### Computed densities of states near the Fermi level of some crystals that contain titanium

Here we compare 10 crystals that contain titanium by their densities of states near the Fermi level. The values are not measured but calculated, with r2SCAN in VASP 6.6.1. Before these calculations, the structures were relaxed with PBEsol. The mean atomic mass needs no calculation of this kind, since it follows from the formula alone.

| crystal | structure | DOS within 0.2 eV of the Fermi level (states/eV per atom) | mean atomic mass (u) |
|---|---|---|---|
| TiMoN2 | P6_3/mmc | 0.6 | 43.0 |
| TiC | P6_3/mmc | 0.1 | 29.9 |
| HfTi2N3 | P-3m1 | 0.3 | 52.7 |
| Zr2Ti2MoC5 | R3m | 0.2 | 43.4 |
| NaTiO3 | P4mm | 0.6 | 23.8 |
| ZrTiW3C5 | R3m | 0.4 | 75.1 |
| ScTiCo4 | F-43m | 1.0 | 54.8 |
| TiCu | CsCl type | 0.5 | 55.7 |
| TiSi2 | Cmcm | 0.2 | 34.7 |
| Ti6SiGe2 | P-62m | 0.5 | 51.2 |

Ordering the crystals by density of states near the Fermi level does not bring any evident order to their mean atomic mass.